For 15 point defects in crystals that contain tin, we collect here the maximum gap near the Fermi level, distance to the site's neighbours and maximum atomic spin moment as obtained from PBE calculations carried out in VASP 6.6.1.

\begin{tabular}{lrrrrr}
\hline
crystal & crystal structure & defect & max. gap near the Fermi level (eV) & mean distance to neighbours (Å) & max. spin moment of an atom (μB) \\
\hline
Ge2SnN4 & Cc & Al-doped, cell of 28 atoms & 0.7 & 1.92 & 0.10 \\
Mg2Sn3O8 & P6\_3mc & Li-doped, cell of 26 atoms & 1.9 & 2.23 & 0.10 \\
Si2SnO6 & C2 & Ga-doped, cell of 36 atoms & 3.2 & 1.85 & 0.13 \\
SnS2 & – & As-doped, sheet, cell of 36 atoms & 1.1 & 2.75 & 0.21 \\
CaSiSnO5 & C2/c & Al-doped, cell of 32 atoms & 3.2 & 1.93 & 0.23 \\
Sn2SeS3 & Imm2 & P-doped, cell of 24 atoms & 0.3 & 2.61 & 0.28 \\
CaSnF6 & R-3 & Sb-doped, cell of 32 atoms & 3.2 & 2.05 & 0.31 \\
HfZn2SnO6 & R3 & 12.5\% Ag & 1.7 & 2.22 & 0.36 \\
Al2Ga2SnO8 & C2/m & 6.25\% P & 0.8 & 2.34 & 0.36 \\
Rb2CaSnCl6 & R3 & Sr-doped, cell of 30 atoms & 2.0 & 2.93 & 0.38 \\
Na6Sn2S7 & C2/c & Nb-doped, cell of 30 atoms & 2.0 & 2.32 & 0.46 \\
HfSnPb2O6 & Amm2 & 16.7\% N & 1.3 & 2.19 & 0.50 \\
SnSiO4 & P2\_1 & N-doped, cell of 24 atoms & 1.7 & 1.78 & 0.55 \\
Mg2SnO4 & Imma & Cu-doped, cell of 28 atoms & 1.4 & 2.03 & 0.60 \\
Ba2ZrSnO6 & P4/mmm & V-doped, cell of 40 atoms & 1.6 & 2.00 & 0.94 \\
\hline
\end{tabular}

Consider Cu-doped Mg2SnO4 and V-doped Ba2ZrSnO6: their distances to the site's neighbours nearly coincide (2.03 Å and 2.00 Å), whereas the maximum atomic spin moment is 0.60 μB for the former and 0.94 μB for the latter. Knowing the distance to the site's neighbours of a crystal in this set says little about its maximum atomic spin moment.